# Densities for a set of crystals of two elements

Listed are 6 crystals of two elements together with their densities. The values were calculated in VASP 6.6.1 with r2SCAN+D4. No calculation enters the mean atomic mass, which is determined by the formula of each crystal.

```
crystal  structure  mean atomic mass (u)  density (g/cm³)
InN       wurtzite                  64.4            6.892
LuF3     ReO3 type                  58.0            4.936
LiAg        P4/mmm                  57.4            6.240
SrF2      fluorite                  41.9            4.308
BeCl2         Ibam                  26.6            2.007
SiC         P6_3mc                  20.0            3.246
```

The density ranges from 2.007 g/cm³ for BeCl2 to 6.892 g/cm³ for InN. For most pairs of crystals in the table, the one with the higher mean atomic mass also has the higher density.

LuF3 and LiAg illustrate that the relation is not strict: LuF3 has the higher mean atomic mass of the two (58.0 u against 57.4 u), yet the lower density (4.936 g/cm³ against 6.240 g/cm³). Although its atoms are heavier, LuF3 is the less dense of the two, because they take up more room: a volume per atom of 19.5 Å³ against 15.3 Å³ for LiAg.